### Table of crystals that contain phosphorus with minimum optical phonon frequency, elastic constant C44, elastic constant C13 and bulk modulus

Below are minimum optical phonon frequency, elastic constant C44, elastic constant C13 and bulk modulus for 9 crystals that contain phosphorus. All numbers come from our own r2SCAN calculations in the unnamed code.

| crystal | structure | min. optical phonon at Γ (cm⁻¹) | C44 (GPa) | C13 (GPa) | bulk modulus (GPa) |
|---|---|---|---|---|---|
| CaCdGeP2 | P6_3mc | 36.33 | 25 | 34.77 | 55.7 |
| In3AsPN | P3m1 | 39.58 | 27 | 47.12 | 73.8 |
| BaCd2P2 | P-3m1 | 68.99 | 32 | 31.70 | 56.1 |
| AlInP2 | P-4m2 | 107.49 | 54 | 60.27 | 79.1 |
| Hf2PC | P-3m1 | 126.25 | 65 | 103.33 | 182.5 |
| AlBP2 | P-4m2 | 203.32 | 96 | 72.02 | 117.0 |
| Al2PN | P-4m2 | 225.91 | 97 | 101.29 | 129.8 |
| Mo2SbP | P-6m2 | 166.79 | 148 | 148.23 | 185.3 |
| Nb2AsP | P-6m2 | 206.04 | 177 | 138.39 | 179.7 |

The elastic constant C44 and the minimum optical phonon frequency tend to rise together here: a higher elastic constant C44 usually comes with a higher minimum optical phonon frequency. Compare Mo2SbP with AlBP2: the elastic constant C44 of Mo2SbP is higher (148 GPa against 96 GPa), and still its minimum optical phonon frequency is lower, at 166.79 cm⁻¹ against 203.32 cm⁻¹. Al2PN has the highest minimum optical phonon frequency in the table, at 225.91 cm⁻¹, and CaCdGeP2 the lowest, at 36.33 cm⁻¹. We split the table: 3 crystals contain aluminium and average 178.91 cm⁻¹ for the minimum optical phonon frequency, the remaining ones 107.33 cm⁻¹.